**Calculated effective electron mass and band gap across crystals of space group R-3**

Using TASK in VASP, we calculated the effective electron mass and band gap of 6 crystals of space group R-3, and the results are listed below. Structure relaxation was done separately, with r2SCAN, ahead of the calculations reported here. Unlike the other columns, the mean atomic mass comes straight from the formula rather than from the calculations.

```json
[
  {"crystal": "HfZnO3", "mean atomic mass (u)": 58.4, "electron mass (mₑ)": 1.716, "band gap (eV)": 5.804},
  {"crystal": "Mn3WO6", "mean atomic mass (u)": 44.5, "electron mass (mₑ)": 1.197, "band gap (eV)": 1.629},
  {"crystal": "ZrZnO3", "mean atomic mass (u)": 40.9, "electron mass (mₑ)": 2.208, "band gap (eV)": 5.200},
  {"crystal": "Mn3MoO6", "mean atomic mass (u)": 35.7, "electron mass (mₑ)": 0.967, "band gap (eV)": 0.536},
  {"crystal": "TeSO6", "mean atomic mass (u)": 32.0, "electron mass (mₑ)": 0.631, "band gap (eV)": 2.281},
  {"crystal": "CaMgC2O6", "mean atomic mass (u)": 18.4, "electron mass (mₑ)": 3.037, "band gap (eV)": 6.750}
]
```

Crystals with a larger band gap tend to have a larger effective electron mass as well, though there are exceptions. Counterexample: HfZnO3, band gap 5.804 eV, effective electron mass 1.716 mₑ, against ZrZnO3, band gap 5.200 eV, effective electron mass 2.208 mₑ. The band gap is larger for HfZnO3, the effective electron mass smaller. The largest effective electron mass in the table belongs to CaMgC2O6 (3.037 mₑ). The smallest effective electron mass belongs to TeSO6 (0.631 mₑ).